The maximum atomic spin moment and density of states near the Fermi level of 9 crystals of the Cu3Au type were determined by SCAN calculations in VASP 6.6.1 and are presented below. The geometries used here were obtained from an earlier relaxation with PBE. The mean atomic mass is fixed by the chemical formula and therefore does not depend on the calculations.

| crystal | max. spin moment of an atom (μB) | DOS within 0.2 eV of the Fermi level (states/eV per atom) | mean atomic mass (u) |
|---|---|---|---|
| MnNi3 | 3.648 | 0.46 | 58 |
| FeNi3 | 3.200 | 0.58 | 58 |
| FeCo3 | 2.876 | 0.58 | 58 |
| FePd3 | 3.532 | 0.60 | 94 |
| FePt3 | 3.591 | 0.81 | 160 |
| Fe3Pt | 3.031 | 0.96 | 91 |
| Mn3Pt | 3.130 | 1.07 | 90 |
| Ni3Pt | 0.922 | 1.20 | 93 |
| NbNi3 | 0.369 | 1.39 | 67 |

With some exceptions, the crystals with a higher density of states near the Fermi level show a smaller maximum atomic spin moment. One departure from the trend concerns FePt3 and FeCo3: the density of states near the Fermi level of FePt3 is higher (0.81 states/eV per atom versus 0.58 states/eV per atom), yet its maximum atomic spin moment (3.591 μB) is larger than that of FeCo3 (2.876 μB). Substitution down a single group, as in FeNi3 0.58 states/eV per atom, FePd3 0.60 states/eV per atom, FePt3 0.81 states/eV per atom, raises the density of states near the Fermi level at each step.